Distance to the site's neighbours and change in volume per atom in point defects in crystals that contain copper

For 10 point defects in crystals that contain copper, the distance to the site's neighbours and change in volume per atom were calculated with MACE-MPA-0 using MACE, and the results are collected in the following table.

```
crystal,crystal structure,defect,mean distance to neighbours (Å),change in volume (%)
CuO,P4_2/mmc,6.25% N,1.905,-0.677
ZnCu,CsCl type,12.5% Li,2.556,-0.257
LaInCu2O4,C2/m,"12.5% N, +2% biaxial strain in the (001) plane",1.798,0.067
Cu2O,Pn-3m,"Pd-doped, cell of 48 atoms",2.033,0.415
NiCu,R-3m,12.5% Li,2.535,0.553
ZnCuO2,P3m1,25% Ga,1.890,0.668
TlCu2Te2,I4/mmm,"Li-doped, cell of 25 atoms",2.830,1.009
Hf2ZnCuSi4,P-4m2,"Cd-doped, cell of 32 atoms",2.637,1.490
Al2Cu,I4/mcm,3.12% Sb,3.045,1.493
SrCuP,P6_3/mmc,"Sn-doped, cell of 24 atoms",2.597,3.964
```

- As a rule, though not without exceptions, the crystals whose distance to the site's neighbours is larger are also those whose change in volume per atom is larger.
- A case that does not fit is that of ZnCu with 12.5% Li and ZnCuO2 with 25% Ga. The distance to the site's neighbours is 2.556 Å for ZnCu with 12.5% Li and 1.890 Å for ZnCuO2 with 25% Ga, and the change in volume per atom is -0.257 % and 0.668 %, so the crystal with the larger distance to the site's neighbours here has the smaller change in volume per atom.
- The same kind of departure appears when CuO with 6.25% N is compared with LaInCu2O4 with 12.5% N. At 1.905 Å, the distance to the site's neighbours of CuO with 6.25% N is larger than that of LaInCu2O4 with 12.5% N, which is 1.798 Å, but the change in volume per atom of CuO with 6.25% N, at -0.677 %, is smaller than the value of 0.067 % for LaInCu2O4 with 12.5% N.
- The crystals ZnCu with 12.5% Li and Sn-doped SrCuP have nearly the same distance to the site's neighbours (2.556 Å and 2.597 Å), but clearly different values of change in volume per atom (-0.257 % and 3.964 %).